This table holds the band gaps that I calculated for 6 crystals of space group Immm. The calculations were done with PBEsol in Quantum ESPRESSO. All structures used here had first been relaxed with PBE. Unlike the other values, the mean atomic mass follows from the formula alone.

```
crystal,mean atomic mass (u),band gap (eV)
Sc2InN3,41.13,1.090
Sc2GaN3,33.61,0.808
Sc2AlN3,26.49,0.447
HgPb2Se3,141.98,0.000
IrRu2,131.45,0.000
PtRu2,132.41,0.000
```

The series Sc2AlN3 0.447 eV, Sc2GaN3 0.808 eV, Sc2InN3 1.090 eV shows the band gap rising at each step down the group. Crystals with a higher mean atomic mass mostly have a smaller band gap. An exception is Sc2InN3: its mean atomic mass (41.13 u) is higher than that of Sc2AlN3 (26.49 u), yet its band gap (1.090 eV) is larger than that of Sc2AlN3 (0.447 eV). With PBEsol, calculated band gaps usually come out smaller than measured values.